**Crystals of space group P4/mmm and their calculated formation energy, density of states near the Fermi level and mean nearest-neighbour distance**

Calculated formation energy, density of states near the Fermi level and mean nearest-neighbour distance for 12 crystals of space group P4/mmm are given in the table. The calculations used rMS-RPBEl as implemented in VASP 6.6.1. Note that the mean atomic mass column comes from the chemical formula, not from the calculations.

| crystal | formation energy (eV/atom) | DOS within 0.2 eV of the Fermi level (states/eV per atom) | mean atomic mass (u) | mean nearest-neighbour distance (Å) |
|---|---|---|---|---|
| Al4Ni3Ru | -0.72 | 0.4 | 48 | 2.5105 |
| Al4Ni3Ag | -0.52 | 0.3 | 49 | 2.5124 |
| TaFePb2O6 | -1.57 | 0.1 | 75 | 2.1321 |
| TaRuPb2O6 | -1.41 | 0.2 | 79 | 2.1372 |
| In4NiCu | -0.10 | 0.4 | 97 | 2.6848 |
| In4NiPd | -0.28 | 0.4 | 104 | 2.7030 |
| In4NiAg | -0.10 | 0.4 | 104 | 2.7151 |
| TiAlPt2 | -1.04 | 0.6 | 116 | 2.6760 |
| TaMo2 | -0.16 | 0.5 | 124 | 2.7505 |
| WMo2 | -0.01 | 0.5 | 125 | 2.7297 |
| TaRh | -0.51 | 0.7 | 142 | 2.7803 |
| TaAu | -0.12 | 0.6 | 189 | 2.8770 |

There is a general tendency for the formation energy to be higher in crystals whose mean nearest-neighbour distance is larger, with some departures. This does not hold for TaRh and In4NiCu. Although the mean nearest-neighbour distance of TaRh is larger (2.7803 Å compared with 2.6848 Å), its formation energy is lower (-0.51 eV/atom compared with -0.10 eV/atom). The formation energy ranges from -1.57 eV/atom for TaFePb2O6 to -0.01 eV/atom for WMo2. Of the crystals listed, 3 contain indium. Their mean formation energy is -0.16 eV/atom, while the others have a mean of -0.67 eV/atom.